The table lists the minimum direct gaps of 14 crystals that contain indium, calculated with PW91 in SIESTA 5.4.2. Structures come from an earlier relaxation with PBEsol. Mean atomic masses are given for reference and follow from the formulae.

```
crystal     structure  mean atomic mass (u)  minimum direct gap (eV)
Lu3InN4          C2/m                  87.0                      1.3
AlInSe3           R3c                  75.7                      0.4
Al2GaInSe6         R3                  71.2                      0.4
In2O3            C2/m                  55.5                      0.9
YSc2In3N6        C2/m                  50.6                      2.1
YSc2In2N5        R-3m                  47.8                      1.8
Ga3InN4          C2/m                  47.5                      1.0
Y2GaInO6           R3                  45.8                      3.7
Al2GaInS6          R3                  43.1                      1.8
In2SiGeO7          Cm                  40.2                      2.5
ScAlInN3         I4mm                  38.1                      1.0
Al2GaInN4         I-4                  36.8                      2.3
In2Si2O7         C2/m                  36.2                      2.9
GaInB2N4          I-4                  32.8                      3.0
```

Averaged over the 4 crystals that contain oxygen, the minimum direct gap is 2.5 eV. The remaining crystals average 1.5 eV. On the whole, the mean atomic mass falls as the minimum direct gap rises. Compare YSc2In3N6 with ScAlInN3: the minimum direct gap is 2.1 eV against 1.0 eV, so larger for YSc2In3N6, while the mean atomic mass of YSc2In3N6 is higher, 50.6 u against 38.1 u.